### The net spin moment per atom, volume per atom and formation energy of crystals that contain gadolinium from calculation

Calculated values of net spin moment per atom, volume per atom and formation energy for 8 crystals that contain gadolinium are collected in the table. All calculations used PBE+U and were run in VASP.

| crystal | structure | net moment per atom (μB) | volume per atom (Å³) | formation energy (eV/atom) |
|---|---|---|---|---|
| Gd3Pd4Bi8 | Pbam | 0.470 | 26.5 | -0.543 |
| Gd3Cu3Bi4 | I-43d | 0.000 | 24.4 | -0.517 |
| Gd3InAu2Pt | Pnma | 3.136 | 23.9 | -0.871 |
| Li2Gd2SiGe | Pmmn | 0.000 | 20.5 | -0.560 |
| Gd2Al12Cu | P4/nbm | 0.000 | 19.3 | -0.207 |
| GdGa4Co | Cmcm | 0.000 | 17.5 | -0.482 |
| GdMn4Zn8 | I4/mmm | 0.308 | 15.8 | -0.018 |
| GdMg2Cu9 | P6_3/mmc | 0.614 | 14.9 | -0.165 |

The net spin moment per atom and the formation energy show no clear relation in this table.